### Results for films that contain gallium: work function, mean nearest-neighbour distance and band gap

We calculated work function, mean nearest-neighbour distance and band gap for 12 films that contain gallium. All values come from r2SCAN calculations carried out in the unnamed plane-wave code.

```
crystal	crystal structure	film	work function (eV)	mean nearest-neighbour distance (Å)	band gap (eV)
ScAl2GaP4(110)	P4/mmm	7.7 Å	4.695	2.48	0.00
Ga3Pt2(0001)	P-3m1	21.0 Å	4.503	2.54	0.00
ZnGaCuIr(100)	–	10 Å, Cu at the surface	4.533	2.54	0.00
CaGaPt(010)	Pnma	4.4 Å	2.616	2.57	0.00
GaInN2(11-20)	R-3m	4.7 Å	4.839	2.13	0.00
GaNiPdAs(100)	Pmn2_1	3.5 Å	4.556	2.30	0.00
GaIn4Bi3As2(100)	I-4m2	6.9 Å	4.273	2.73	0.00
GaNi7P2(100)	I4/mmm	3.6 Å	4.753	2.22	0.00
Ti3Ga(0001)	P6_3/mmc	6.9 Å	4.131	2.77	0.00
Al4GaCo5(110)	P4/mmm	8.0 Å	4.935	2.41	0.00
Al2GaNi3Cu3(110)	–	12 Å, Ga at the surface	4.837	2.43	0.00
Ga2In7Ru3(100)	–	10 Å, Ga at the surface	4.326	2.61	0.00
```

In mean nearest-neighbour distance, the table spans from GaInN2(11-20), at 2.13 Å, up to Ti3Ga(0001), at 2.77 Å. There is a general tendency for a larger work function to go with a smaller mean nearest-neighbour distance.

The tendency does not hold for GaIn4Bi3As2(100) and CaGaPt(010). Although the work function of GaIn4Bi3As2(100) is larger (4.273 eV compared with 2.616 eV), its mean nearest-neighbour distance of 2.73 Å is larger than the 2.57 Å of CaGaPt(010). Here, too, the tendency does not hold. For Al4GaCo5(110), the work function is larger than for GaNi7P2(100) (4.935 eV and 4.753 eV), whereas the mean nearest-neighbour distance is larger (2.41 Å and 2.22 Å).